Point defects in crystals that contain carbon and their distance to the site's neighbours, density of states near the Fermi level and change in volume per atom

So what we're looking at is distance to the site's neighbours, density of states near the Fermi level and change in volume per atom for 10 point defects in crystals that contain carbon, all calculated with PBEsol in VASP 6.6.1.

| crystal | crystal structure | defect | mean distance to neighbours (Å) | DOS within 0.4 eV of the Fermi level (states/eV per atom) | change in volume (%) |
|---|---|---|---|---|---|
| LaB2C2 | P4/mbm | 25% P | 1.8696 | 0.225 | 10.252 |
| Sn5C3 | P-43m | 8.33% Si | 2.6597 | 0.255 | 2.789 |
| Si2GeC | P-4m2 | 12.5% Bi | 2.5540 | 0.203 | 2.459 |
| ZrTi2CN2 | P3m1 | 12.5% B | 2.1817 | 0.310 | 1.418 |
| Hf4Ti2C3N3 | C2/m | 11.1% B | 2.2296 | 0.257 | 0.582 |
| HfTiCN | R3m | 14.3% O | 2.2714 | 0.297 | 0.227 |
| Zr3HfCN3 | R3m | O-doped, cell of 32 atoms | 2.3516 | 0.271 | 0.080 |
| TaCrC2 | R-3m | 25% Mn | 2.0834 | 0.514 | -0.481 |
| NbSiC2 | P-4m2 | N-doped, cell of 32 atoms | 1.9855 | 0.501 | -1.078 |
| Zr2InC | P6_3/mmc | 25% Al | 3.1799 | 0.354 | -1.313 |

For change in volume per atom, the two ends are LaB2C2 with 25% P at 10.252 % and Zr2InC with 25% Al at -1.313 %. Now compare change in volume per atom with density of states near the Fermi level: crystals with a larger change in volume per atom mostly have a lower density of states near the Fermi level.

Not every crystal fits, though. ZrTi2CN2 with 12.5% B has a change in volume per atom of 1.418 % against 0.080 % for O-doped Zr3HfCN3, but its density of states near the Fermi level, at 0.310 states/eV per atom, is higher than the 0.271 states/eV per atom of O-doped Zr3HfCN3. Likewise for TaCrC2 with 25% Mn and Zr2InC with 25% Al: TaCrC2 with 25% Mn comes with the larger change in volume per atom (-0.481 % versus -1.313 %), and still the density of states near the Fermi level of TaCrC2 with 25% Mn is higher than that of Zr2InC with 25% Al, 0.514 states/eV per atom as opposed to 0.354 states/eV per atom.